For 6 point defects in crystals that contain niobium, the substitution energy, change in volume per atom, distance to the site's neighbours and density of states near the Fermi level were calculated with r2SCAN, using the unnamed code, and are given below.

```json
[
  {"crystal": "Nb3Te", "crystal structure": "Pm-3n", "defect": "Se-doped, cell of 32 atoms", "substitution energy (eV)": 0.2, "change in volume (%)": -0.96, "mean distance to neighbours (Å)": 2.905, "DOS within 0.4 eV of the Fermi level (states/eV per atom)": 0.5},
  {"crystal": "TaNb3Al12", "crystal structure": "P2/m", "defect": "Ga-doped, cell of 32 atoms", "substitution energy (eV)": 0.1, "change in volume (%)": 0.01, "mean distance to neighbours (Å)": 2.821, "DOS within 0.4 eV of the Fermi level (states/eV per atom)": 0.2},
  {"crystal": "Nb", "crystal structure": "bcc", "defect": "Ru-doped, cell of 32 atoms", "substitution energy (eV)": -1.0, "change in volume (%)": -0.90, "mean distance to neighbours (Å)": 2.794, "DOS within 0.4 eV of the Fermi level (states/eV per atom)": 1.3},
  {"crystal": "NbN", "crystal structure": "NiAs type", "defect": "Cu-doped, cell of 36 atoms", "substitution energy (eV)": 3.6, "change in volume (%)": -0.42, "mean distance to neighbours (Å)": 2.273, "DOS within 0.4 eV of the Fermi level (states/eV per atom)": 0.2},
  {"crystal": "Nb2C", "crystal structure": "CdI2 type", "defect": "Mn-doped, cell of 27 atoms", "substitution energy (eV)": 1.3, "change in volume (%)": -1.06, "mean distance to neighbours (Å)": 2.167, "DOS within 0.4 eV of the Fermi level (states/eV per atom)": 0.4},
  {"crystal": "Ta2Nb4C3", "crystal structure": "Cm", "defect": "W-doped, cell of 27 atoms", "substitution energy (eV)": 0.7, "change in volume (%)": -0.78, "mean distance to neighbours (Å)": 2.154, "DOS within 0.4 eV of the Fermi level (states/eV per atom)": 0.3}
]
```

In most cases, a larger change in volume per atom went with a lower density of states near the Fermi level. Ru-doped Nb and Mn-doped Nb2C went against this. With a change in volume per atom of −0.90 %, Ru-doped Nb exceeded Mn-doped Nb2C, at −1.06 %, yet the density of states near the Fermi level of Ru-doped Nb was 1.3 states/eV per atom and thus higher than the 0.4 states/eV per atom of Mn-doped Nb2C.

Only neutral defects were considered, and their energies assumed exchange of atoms with the pure elements.